Band gap and volume per atom of crystals of two elements

Here we report the band gap and volume per atom for 8 crystals of two elements, all calculated with PBE0 using the unnamed code.

```
crystal             band gap (eV)  volume per atom (Å³)
KCl (CsCl type)              6.94                  27.7
KCl (zinc blende)            6.77                  43.1
ZrO2 (Pca2_1)                6.27                  11.3
MgH2 (rutile)                5.56                  10.1
AlN (zinc blende)            5.29                  10.4
SiS2 (I-42d)                 4.99                  22.3
WS2 (R3m)                    2.20                  17.7
CdSe (zinc blende)           2.08                  28.9
```

MgH2 shows the smallest volume per atom (10.1 Å³), while KCl (zinc blende) shows the largest (43.1 Å³). Knowing the volume per atom of a crystal here tells little about its band gap.